We calculated the lattice parameter c and volume per atom of 14 crystals of the NiAs type with PET-OMAD-S, using UPET. The results are collected in the table.

```
crystal   c (Å)  volume per atom (Å³)
CuPt     4.6651                  14.8
CoAs     4.9540                  13.3
CoSb     5.1169                  16.3
CoBi     5.2630                  18.0
AgAs     5.5178                  19.3
IrSn     5.5986                  19.2
PdSe     5.6111                  17.8
GaSn     5.7132                  23.6
CdO      5.7265                  13.2
MgSe     6.4095                  20.3
SiSn     6.9156                  22.1
CdTe     6.9433                  27.4
TlSe     7.2608                  26.5
ZrTe     7.8424                  23.3
```

There was a general trend in the table for the volume per atom to be larger when the lattice parameter c was larger. Comparing CdO with CoBi gave an exception. CdO had a larger lattice parameter c, 5.7265 Å against 5.2630 Å, and still a volume per atom that was smaller, 13.2 Å³ against 18.0 Å³.

In the series CoAs 4.9540 Å, CoSb 5.1169 Å, CoBi 5.2630 Å, where one element moved down its group, the lattice parameter c increased at every step. With almost equal lattice parameters c (5.7132 Å and 5.7265 Å), GaSn and CdO still came out with clearly different volumes per atom, 23.6 Å³ and 13.2 Å³. ZrTe came out with the largest lattice parameter c, 7.8424 Å, while CuPt had the smallest lattice parameter c, 4.6651 Å.